This table holds the calculated volume per atom and band gap of 7 crystals that contain magnesium. The calculations were done in Quantum ESPRESSO at the RPBE level. Keep in mind that the mean atomic mass comes from the chemical formula, not from the calculations. Measured band gaps are usually larger than those calculated with RPBE.

```
crystal            mean atomic mass (u)  volume per atom (Å³)  band gap (eV)
MgAl2O4 (spinel)                  20.32                   9.9           5.13
MgZnAl4O8 (F-43m)                 23.26                  10.0           4.31
MgS (rock salt)                   28.18                  18.3           2.87
MgZnO2 (P-4m2)                    30.42                  12.6           1.98
Y2Mg3As4 (P-43m)                  61.16                  30.2           1.41
MgRh (CsCl type)                  63.61                  15.7           0.00
MgCd2SeS2 (P3m1)                  65.37                  27.3           1.46
```

The largest volume per atom in the table belongs to Y2Mg3As4, with 30.2 Å³, and the smallest to MgAl2O4, with 9.9 Å³. On the whole, a larger volume per atom tends to come with a higher mean atomic mass.

An exception: MgS has a volume per atom of 18.3 Å³ and MgZnO2 one of 12.6 Å³, so the volume per atom of MgS is larger. Even so, the mean atomic mass of MgS (28.18 u) is lower than that of MgZnO2 (30.42 u). The 3 crystals that contain oxygen have a mean volume per atom of 10.8 Å³, while the others average 22.9 Å³.